For 8 crystals of the CsCl type, the minimum direct gaps were calculated with G0W0@PBE in ABINIT 10.8.3, and the results are collected below. All structures had been relaxed with r2SCAN before the properties were calculated with a different method. The mean atomic mass in the table is not a result of the calculations but follows directly from the formula.

```
crystal  mean atomic mass (u)  minimum direct gap (eV)
KCl                     37.27                      8.1
CsCl                    84.18                      7.7
CsBr                   106.41                      6.5
CsI                    129.91                      5.7
RbI                    106.18                      5.5
KI                      83.00                      5.5
TlCl                   119.91                      3.4
InCl                    75.13                      2.1
```

For these crystals, there is no evident connection between the mean atomic mass and the minimum direct gap. Among the crystals, 3 contain caesium. Their minimum direct gap averages 6.6 eV, while that of the others averages 4.9 eV. Of the crystals in the table, KCl has the largest minimum direct gap, at 8.1 eV, while InCl has the smallest, at 2.1 eV.